## Crystals that contain yttrium and their calculated minimum direct gaps

For 9 crystals that contain yttrium, the minimum direct gaps were calculated with WC, using FLEUR MaX-R8.1. The results are given in the table below. All calculations use crystal structures that had previously been relaxed with r2SCAN. The mean atomic mass follows from the chemical formula alone and is not a result of the calculations.

```
crystal          mean atomic mass (u)  minimum direct gap (eV)
YAl3O6 (R3)                      26.6                    5.032
LaYAl2O6 (Imm2)                  37.8                    4.050
YScGa2N4 (I-4)                   41.2                    2.613
YScGa4N6 (Cm)                    41.4                    2.641
Y3CF5 (P-62m)                    41.5                    1.280
YSc2In2N5 (R3m)                  47.8                    1.637
YCl3 (P6_3/m)                    48.8                    3.894
YNbNi2Sn2 (R3m)                  89.4                    0.814
YTaNi2Sn2 (R3m)                 104.1                    0.811
```

The minimum direct gap broadly runs against the mean atomic mass: where the mean atomic mass is higher, the minimum direct gap is mostly smaller. The tendency does not hold for every pair. For YCl3, the mean atomic mass is higher than for YScGa2N4 (48.8 u and 41.2 u), but the minimum direct gap is larger (3.894 eV and 2.613 eV). The largest minimum direct gap in the table belongs to YAl3O6, at 5.032 eV, and the smallest to YTaNi2Sn2, at 0.811 eV.